**Calculated band gaps of crystals that contain carbon**

The table gives the band gaps calculated for 7 crystals that contain carbon. The calculations were performed with VASP 6.6.1 at the mBJ level. The atomic positions and cell parameters had been optimized with LDA before these calculations were performed. The values of the mean atomic mass follow from the formula of each crystal and are not computed quantities.

```
crystal     structure  band gap (eV)  mean atomic mass (u)
SiSnC3            R3m            0.5                    37
Si4SnC5           R3m            1.1                    29
TiSi4C5           R3m            1.6                    22
TiSi8SnC10         Pm            1.9                    26
SiC               R3m            2.9                    20
SiSnCO6            P2            5.1                    28
CO2             Fd-3m            5.2                    15
```

The smallest band gap is obtained for SiSnC3, with 0.5 eV, and the largest for CO2, with 5.2 eV. On the whole, crystals with a larger band gap are found to have a lower mean atomic mass. Contrary to this tendency, SiSnCO6 has a larger band gap than TiSi4C5 (5.1 eV against 1.6 eV), while its mean atomic mass is higher (28 u against 22 u). Although SiSnCO6 and CO2 have nearly equal values of the band gap, 5.1 eV and 5.2 eV, the mean atomic mass is 28 u for SiSnCO6 and 15 u for CO2.